**Screening of films that contain silicon: electron affinity, ionisation energy, band gap and surface energy**

The table below lists the electron affinity, ionisation energy, band gap and surface energy of 7 films that contain silicon, calculated with r2SCAN+D4 in the unnamed plane-wave code.

```
crystal          crystal structure    film  electron affinity (eV)  ionisation energy (eV)  band gap (eV)  surface energy (J/m²)
CdSiBi2(110)                 I-42d  11.5 Å                    4.14                   4.408            0.3                   0.45
Cu2SiS3(110)                Cmc2_1   5.4 Å                    4.55                   5.502            0.9                   0.55
Sr3SiO(001)                   Pnma  10.6 Å                    1.61                   1.877            0.3                   0.69
ThSiO4(100)               I4_1/amd  10.7 Å                    2.20                   7.130            4.9                   1.04
SiO2(101)                 P4_12_12   8.2 Å                    2.73                   9.016            6.3                   1.27
Al2Ga2SiO8(001)               C2/m  14.9 Å                    4.42                   6.838            2.4                   1.93
Si3N4(0001)                 P6_3/m   4.4 Å                    4.30                   5.987            1.7                   3.36
```

The 4 crystals that contain oxygen have a mean band gap of 3.5 eV, compared with 1.0 eV for the remaining ones. On the whole, a larger band gap is accompanied by a higher ionisation energy.